**Table of volume per atom, density and formation energy for crystals that contain nitrogen**

This table holds calculated volume per atom, density and formation energy for 7 crystals that contain nitrogen. The method is PBEsol, the program VASP. The mean atomic mass needs no calculation beyond the formula.

| crystal | mean atomic mass (u) | volume per atom (Å³) | density (g/cm³) | formation energy (eV/atom) |
|---|---|---|---|---|
| Ga5InSb5N (Pmm2) | 90.5 | 25.88 | 5.809 | 0.059 |
| ZrHf5N8 (R-3m) | 78.3 | 13.03 | 9.977 | −1.766 |
| HfTiN2 (Cm) | 63.6 | 10.42 | 10.133 | −1.944 |
| ScInAs4N6 (P3m1) | 45.3 | 14.40 | 5.222 | 0.226 |
| Ti3Nb2N5 (I4/mmm) | 39.9 | 9.83 | 6.749 | −1.660 |
| CrMoN3F3 (Cm) | 30.9 | 14.31 | 3.581 | −0.986 |
| TiSiN2O (Cm) | 24.0 | 13.01 | 3.062 | −1.812 |

Crystals with a higher formation energy mostly have a larger volume per atom as well. Against this tendency, Ti3Nb2N5 has a higher formation energy than TiSiN2O (−1.660 eV/atom against −1.812 eV/atom) and yet a smaller volume per atom (9.83 Å³ against 13.01 Å³). Averaged over the 3 crystals that contain titanium, the volume per atom is 11.09 Å³, against 16.91 Å³ for the others. Ga5InSb5N has the largest volume per atom, 25.88 Å³, and Ti3Nb2N5 the smallest, 9.83 Å³.